### Electron affinity, band gap and ionisation energy of films with (11-20) faces

Below are the electron affinity, band gap and ionisation energy for 11 films with (11-20) faces, calculated with PBE+D3(BJ) as implemented in CP2K 2026.2. The crystal structures were relaxed beforehand with PBE.

```json
[
  {"crystal": "CsBiF6(11-20)", "crystal structure": "R-3", "film": "8.2 Å", "electron affinity (eV)": 6.8, "band gap (eV)": 2.85, "ionisation energy (eV)": 9.629},
  {"crystal": "CuInS2(11-20)", "crystal structure": "P3m1", "film": "7.9 Å", "electron affinity (eV)": 4.6, "band gap (eV)": 0.35, "ionisation energy (eV)": 4.915},
  {"crystal": "GeSn4C3(11-20)", "crystal structure": "R3m", "film": "3.8 Å", "electron affinity (eV)": 4.3, "band gap (eV)": 0.61, "ionisation energy (eV)": 4.952},
  {"crystal": "ZnCdSe2(11-20)", "crystal structure": "P3m1", "film": "8.4 Å", "electron affinity (eV)": 4.1, "band gap (eV)": 1.73, "ionisation energy (eV)": 5.873},
  {"crystal": "GaAlSb2(11-20)", "crystal structure": "R3m", "film": "8.8 Å", "electron affinity (eV)": 4.0, "band gap (eV)": 0.72, "ionisation energy (eV)": 4.688},
  {"crystal": "Ga2SbAs(11-20)", "crystal structure": "R3m", "film": "8.5 Å", "electron affinity (eV)": 3.9, "band gap (eV)": 0.77, "ionisation energy (eV)": 4.711},
  {"crystal": "Al4GaP5(11-20)", "crystal structure": "R3m", "film": "3.9 Å", "electron affinity (eV)": 3.8, "band gap (eV)": 2.23, "ionisation energy (eV)": 6.068},
  {"crystal": "AlIn2As3(11-20)", "crystal structure": "P3m1", "film": "4.3 Å", "electron affinity (eV)": 3.5, "band gap (eV)": 1.73, "ionisation energy (eV)": 5.190},
  {"crystal": "LiAlO2(11-20)", "crystal structure": "R-3m", "film": "8.5 Å", "electron affinity (eV)": 2.3, "band gap (eV)": 3.53, "ionisation energy (eV)": 5.861},
  {"crystal": "SnC(11-20)", "crystal structure": "wurtzite", "film": "3.6 Å, H-capped", "electron affinity (eV)": 1.6, "band gap (eV)": 3.81, "ionisation energy (eV)": 5.444},
  {"crystal": "Cs2O(11-20)", "crystal structure": "R-3m", "film": "4.3 Å", "electron affinity (eV)": 1.3, "band gap (eV)": 0.79, "ionisation energy (eV)": 2.082}
]
```

Looking at the band gap, the extremes are SnC(11-20) at 3.81 eV and CuInS2(11-20) at 0.35 eV. Crystals with a higher ionisation energy tend to have a larger band gap as well, though the trend is not strict. One pair that goes against the trend is CuInS2(11-20) and Cs2O(11-20). The ionisation energy is 4.915 eV for CuInS2(11-20) and 2.082 eV for Cs2O(11-20), while the band gap is 0.35 eV and 0.79 eV, so the band gap of CuInS2(11-20) is smaller despite its higher ionisation energy. For ZnCdSe2(11-20) and LiAlO2(11-20) the ionisation energy is practically the same (5.873 eV and 5.861 eV), whereas the band gap comes out at 1.73 eV and 3.53 eV respectively.